## Crystals that contain palladium: calculated shear modulus and Debye temperature

For 9 crystals that contain palladium, the shear modulus and Debye temperature were calculated with PBEsol using Quantum ESPRESSO, and the values are given below.

```
crystal     structure  shear modulus (GPa)  elastic Debye temperature (K)
LaPd2Pb        P4/mmm                20.11                         165.43
Cd3Pd      Cu3Au type                30.04                         219.48
BaPd2     cubic Laves                32.18                         225.76
LiPd             R-3m                37.69                         325.70
ScPdAs   half-Heusler                43.72                         321.14
SrPd5          P6/mmm                56.57                         309.96
PdP2             C2/c                62.28                         432.56
TiPdSi           Pnma                95.05                         502.30
PdRu           P4/mmm               127.97                         444.44
```

Where the shear modulus is higher, the Debye temperature is mostly higher too. One exception is given by SrPd5, whose shear modulus (56.57 GPa) is higher than that of LiPd (37.69 GPa) while its Debye temperature (309.96 K) is lower than that of LiPd (325.70 K). The shear modulus ranges from 20.11 GPa for LaPd2Pb to 127.97 GPa for PdRu.